We report the calculated elastic constant C33, bulk modulus, formation energy and mean nearest-neighbour distance of 14 crystals that contain potassium. All values come from PET-OMat-S runs in UPET 0.3.1.

| crystal | structure | C33 (GPa) | bulk modulus (GPa) | formation energy (eV/atom) | mean nearest-neighbour distance (Å) |
|---|---|---|---|---|---|
| K4SrSe2I2 | P4/mmm | 15 | 11.25 | -1.3194 | 3.24 |
| KPb2Br5 | I4/mcm | 17 | 13.37 | -1.2729 | 3.05 |
| K3NbSe4 | R3c | 24 | 14.32 | -1.1112 | 2.78 |
| KLiHfN2 | P-4m2 | 78 | 58.76 | -0.9599 | 2.25 |
| KSnAsCl2 | P-6m2 | 43 | 17.44 | -0.9524 | 2.80 |
| KEuAu2As2 | P-3m1 | 43 | 41.18 | -0.6930 | 2.85 |
| KNaNbSe2 | P3m1 | 40 | 23.79 | -0.6472 | 2.84 |
| KEuNi2As2 | P-3m1 | 59 | 48.81 | -0.5678 | 2.66 |
| KMgAs | P6_3mc | 35 | 23.58 | -0.4937 | 2.89 |
| K4BeAsP | R3m | 41 | 16.39 | -0.4049 | 2.79 |
| K4CdAsP | R3m | 35 | 15.33 | -0.3953 | 2.98 |
| K5Cd2As3 | I4/mmm | 40 | 20.83 | -0.2504 | 3.22 |
| KNaSn7 | P3m1 | 38 | 30.03 | -0.1157 | 3.19 |
| KNaSi7 | P3m1 | 72 | 34.21 | 0.2339 | 2.65 |

Crystals with a higher bulk modulus tend to have a higher elastic constant C33 as well. The trend does not hold for KNaSn7 and KSnAsCl2. Although the bulk modulus of KNaSn7 is higher (30.03 GPa versus 17.44 GPa), its elastic constant C33, 38 GPa, is lower than that of KSnAsCl2, 43 GPa. Among these crystals, the elastic constant C33 of KLiHfN2 is highest, at 78 GPa. That of K4SrSe2I2 is lowest, at 15 GPa. The mean elastic constant C33 is 26 GPa among the 3 crystals that contain selenium and 46 GPa among the others.